# Calculated volume per atom and density of crystals of two elements

For 13 crystals of two elements, the volume per atom and density given in the table were obtained from PBEsol calculations performed with VASP. The mean atomic mass requires no calculation, as it is fixed by the chemical formula.

```
crystal             volume per atom (Å³)  mean atomic mass (u)  density (g/cm³)
NaB (CsCl type)                    14.85                 16.90             1.89
MnSi (P2_13)                       11.18                 41.51             6.17
ZrN (rock salt)                    11.81                 52.62             7.40
TiCo3 (Cu3Au type)                 10.95                 56.17             8.52
GaAs (WC type)                     19.54                 72.32             6.15
MnPd (CsCl type)                   14.15                 80.68             9.47
MoSe (NiAs type)                   16.15                 87.46             8.99
MgW (Pmma)                         17.37                104.07             9.95
LiPb (R-3m)                        21.57                107.07             8.24
Ta2C (CdI2 type)                   13.63                124.64            15.18
WSe (NiAs type)                    15.98                131.41            13.65
BaTe (P6_3/mmc)                    52.15                132.47             4.22
LuCd (CsCl type)                   23.56                143.69            10.13
```

The largest volume per atom in the table is found for BaTe, at 52.15 Å³, and the smallest for TiCo3, at 10.95 Å³. Across the table, the volume per atom generally follows the mean atomic mass: where the mean atomic mass is higher, the volume per atom is usually larger too. For Ta2C and GaAs the tendency does not hold. With 124.64 u, the mean atomic mass of Ta2C is higher than the 72.32 u of GaAs, yet its volume per atom, 13.63 Å³, is smaller than 19.54 Å³. An additional exception appears for TiCo3 and NaB, where the higher mean atomic mass belongs to TiCo3 (56.17 u, as opposed to 16.90 u) even though the volume per atom of TiCo3 is smaller (10.95 Å³ compared with 14.85 Å³). With mean atomic masses of 131.41 u and 132.47 u, WSe and BaTe are nearly alike in this respect, whereas their volumes per atom, 15.98 Å³ and 52.15 Å³, are clearly not.